With PBEsol in the unnamed code, the net spin moment per atom and mean nearest-neighbour distance were calculated for 13 crystals of space group Pmm2. The results are listed in the table.

```
crystal	net moment per atom (μB)	mean nearest-neighbour distance (Å)
Na4Mn4As3P	0.5	2.52
MnFe2Ni8Pt	1.2	2.47
Co3Ni3Sn2	0.4	2.51
VSn2SbO6	0.1	1.98
InCuSn2O6	0.0	2.00
MnCd3Se4	0.0	2.56
Fe3CoNi4Pd4	1.2	2.55
TiGa2InSb4	0.1	2.69
Ba2VMnO6	0.3	2.05
Ti2Al3Co	0.0	2.63
Co5PdSi5Ge	0.2	2.33
MnFe2Co8Pt	1.5	2.46
MnCd3S4	0.0	2.44
```

If only the 3 crystals that contain iron are taken, the mean net spin moment per atom is 1.3 μB. For the others, the mean is 0.2 μB. In this table, no clear relation is seen between net spin moment per atom and mean nearest-neighbour distance.